### Crystals of space group P3m1: calculated density, mean nearest-neighbour distance and formation energy

Below, 8 crystals of space group P3m1 are listed together with their density, mean nearest-neighbour distance and formation energy, which were obtained from PET-OMAD-S calculations in UPET. It should be kept in mind that the mean atomic mass is given by the formula alone.

| crystal | mean atomic mass (u) | density (g/cm³) | mean nearest-neighbour distance (Å) | formation energy (eV/atom) |
|---|---|---|---|---|
| ZrTaWC3 | 82.0 | 12.173 | 2.2170 | -0.5513 |
| GaIn3N4 | 58.8 | 6.731 | 2.0747 | -0.1110 |
| BSbN2 | 40.1 | 6.276 | 1.7416 | 0.2788 |
| GaInBSb3 | 93.4 | 5.850 | 2.4897 | 0.2493 |
| Cu4SeS3 | 53.7 | 5.094 | 2.2254 | -0.1883 |
| GaB3P2N2 | 24.0 | 3.931 | 1.7964 | -0.3584 |
| AlB2SbP2 | 38.7 | 3.895 | 2.1103 | -0.0073 |
| Al2B6AsP7 | 25.7 | 3.146 | 2.0329 | -0.2241 |

- The mean nearest-neighbour distance ranges from 1.7416 Å for BSbN2 to 2.4897 Å for GaInBSb3.
- Crystals with a larger mean nearest-neighbour distance tend to have a higher mean atomic mass as well.
- This tendency is not followed by Al2B6AsP7 and BSbN2. Although Al2B6AsP7 has the larger mean nearest-neighbour distance (2.0329 Å, compared with 1.7416 Å for BSbN2), its mean atomic mass of 25.7 u is lower than the 40.1 u of BSbN2.
- The mean nearest-neighbour distance is nearly the same for ZrTaWC3 (2.2170 Å) and Cu4SeS3 (2.2254 Å), but the mean atomic mass differs clearly: 82.0 u against 53.7 u.

Whether every one of these crystals can be made cannot be determined from such calculations. Some are known only on paper.